# Table of density, volume per atom, effective electron mass and band gap for crystals that contain lead

We now look at 10 crystals that contain lead. Their density, volume per atom, effective electron mass and band gap, as given below, come from PBE calculations carried out in GPAW 26.7.0.

| crystal | structure | density (g/cm³) | volume per atom (Å³) | electron mass (mₑ) | band gap (eV) |
|---|---|---|---|---|---|
| CdPb2Te2Se | P3m1 | 5.79 | 41.158 | 0.481 | 0.965 |
| SnPbBi2O6 | R-3 | 8.21 | 16.992 | 0.650 | 1.762 |
| Pb2SbBr | P3m1 | 6.50 | 39.319 | 0.378 | 0.396 |
| Ba2ZrPbO6 | Fm-3m | 7.12 | 15.599 | 0.369 | 2.073 |
| HfTiPb2O6 | R3m | 8.91 | 13.732 | 1.377 | 2.610 |
| ScTaPb2O6 | Fm-3m | 8.89 | 13.760 | 0.279 | 2.567 |
| BaZr2PbO6 | Pmm2 | 6.89 | 15.008 | 0.694 | 3.355 |
| Pb2SbCl | P3m1 | 6.32 | 37.520 | 0.348 | 0.425 |
| Cs2Pb2I3Cl3 | Pmm2 | 4.29 | 45.170 | 0.267 | 1.861 |
| Ba2Hf3PbO9 | P4/mmm | 8.68 | 14.806 | 0.915 | 3.374 |

For the band gap, the two extremes are Ba2Hf3PbO9, at 3.374 eV, and Pb2SbBr, at 0.396 eV. Crystals with a larger volume per atom mostly have a smaller band gap, although this is a tendency rather than a strict rule.

Compare Cs2Pb2I3Cl3 with Pb2SbCl. Although the volume per atom of Cs2Pb2I3Cl3 (45.170 Å³) is larger than that of Pb2SbCl (37.520 Å³), the band gap of Cs2Pb2I3Cl3 (1.861 eV) is larger than that of Pb2SbCl (0.425 eV). The 6 crystals that contain oxygen have a mean band gap of 2.623 eV, while the others have a mean of 0.912 eV.